# Table of formation energy, density and volume per atom for crystals of space group F-43m

This table holds calculated formation energy, density and volume per atom for 10 crystals of space group F-43m. The method is revPBE, the program GPAW 26.7.0.

```
crystal,formation energy (eV/atom),density (g/cm³),volume per atom (Å³)
Cu2AgSn,0.12,8.7,16.916
Ni2AuSn,0.05,11.5,15.569
Ni2AgSn,0.11,9.3,15.392
TiCu2Ag,0.07,7.8,14.984
Ni2PdSn,-0.17,9.7,14.631
AlCu2Ag,-0.06,7.5,14.517
BaLaPbPO6,-2.09,7.1,14.262
Ni2CuSn,-0.04,9.0,13.761
NiCu2Ag,0.17,9.0,13.547
CoNi2Sn,0.01,9.2,13.354
```

No clear link between density and formation energy appears in these data. The series Ni2CuSn 9.0 g/cm³, Ni2AgSn 9.3 g/cm³, Ni2AuSn 11.5 g/cm³ replaces one element by the next in its group, and each step raises the density.